## The mean nearest-neighbour distance and band gap of films with (100) faces that contain tin as calculated

Below are 11 films with (100) faces that contain tin with their mean nearest-neighbour distance and band gap. All values are calculated, with PBE in Quantum ESPRESSO 7.5.

| crystal | crystal structure | film | mean nearest-neighbour distance (Å) | band gap (eV) |
|---|---|---|---|---|
| SnPb4Se5(100) | I4/mmm | 4.4 Å | 2.8401 | 1.378 |
| SnPb4SeS4(100) | I4mm | 8.5 Å | 2.7554 | 1.228 |
| SrSnN2(100) | P4/nmm | 8.0 Å | 2.1854 | 0.201 |
| SnBi(100) | I-4m2 | 12.4 Å | 3.1305 | 0.000 |
| PdPtSn8(100) | C222 | 6.5 Å | 2.7797 | 0.000 |
| Ag3Sn(100) | Pmmn | 4.9 Å | 2.9865 | 0.000 |
| Ge3SnPb2(100) | I-4m2 | 9.0 Å | 2.7509 | 0.000 |
| Sn(100) | I4_1/amd | 17.8 Å | 3.0156 | 0.000 |
| Y2AlGe2Sn(100) | C2/m | 10.4 Å | 2.8610 | 0.000 |
| TiSnO4(100) | I-4m2 | 3.9 Å | 1.9136 | 2.777 |
| Sr2TiSnO6(100) | I4/m | 5.7 Å | 2.0219 | 2.891 |

Where the band gap is larger, the mean nearest-neighbour distance tends to be smaller. I note SnPb4Se5(100) and Ge3SnPb2(100) as one departure from the rule. The band gap of SnPb4Se5(100) (1.378 eV) is larger than that of Ge3SnPb2(100) (0.000 eV), and still its mean nearest-neighbour distance, 2.8401 Å, is larger than 2.7509 Å.